### Table of effective electron mass, minimum optical phonon frequency, effective hole mass and formation energy for crystals that contain zinc

For 12 crystals that contain zinc, the table gives the effective electron mass, minimum optical phonon frequency, effective hole mass and formation energy, all calculated in CP2K 2026.2 at the LDA level.

| crystal | structure | electron mass (mₑ) | min. optical phonon at Γ (cm⁻¹) | hole mass (mₑ) | formation energy (eV/atom) |
|---|---|---|---|---|---|
| ZnSnO2 | I4mm | 0.2 | 156.82 | 0.5 | -1.4482 |
| ZnO | wurtzite | 0.1 | 87.36 | 0.4 | -1.6441 |
| Ca3ZnO4 | R-3m | 0.5 | 80.16 | 0.8 | -2.8060 |
| CaZnO2 | Cmmm | 0.3 | 58.80 | 3.6 | -2.2978 |
| ZnCdBr2Cl2 | Cm | 0.3 | 55.63 | 1.0 | -1.2176 |
| Zn4Te3Se | Pmm2 | 0.1 | 50.50 | 0.2 | -0.4750 |
| Zn2TeSe | P3m1 | 0.1 | 43.79 | 0.2 | -0.5193 |
| Zn3Cd2Se2S3 | R3m | 0.1 | 31.39 | 0.3 | -0.7092 |
| Zn3HgSe2S2 | P3m1 | 0.1 | 29.87 | 0.2 | -0.6367 |
| Zn5HgS6 | P3m1 | 0.1 | 27.33 | 0.5 | -0.8103 |
| ZnHgS2 | P6_3mc | 0.1 | 24.27 | 0.1 | -0.5724 |
| ZnPbSe2 | P3m1 | 0.3 | 20.91 | 0.4 | -0.4152 |

In most cases, the crystals with a higher formation energy show a lower minimum optical phonon frequency. Zn4Te3Se and Zn5HgS6 go against the trend. With -0.4750 eV/atom against -0.8103 eV/atom, Zn4Te3Se has the higher formation energy, yet its minimum optical phonon frequency of 50.50 cm⁻¹ is higher than the 27.33 cm⁻¹ of Zn5HgS6.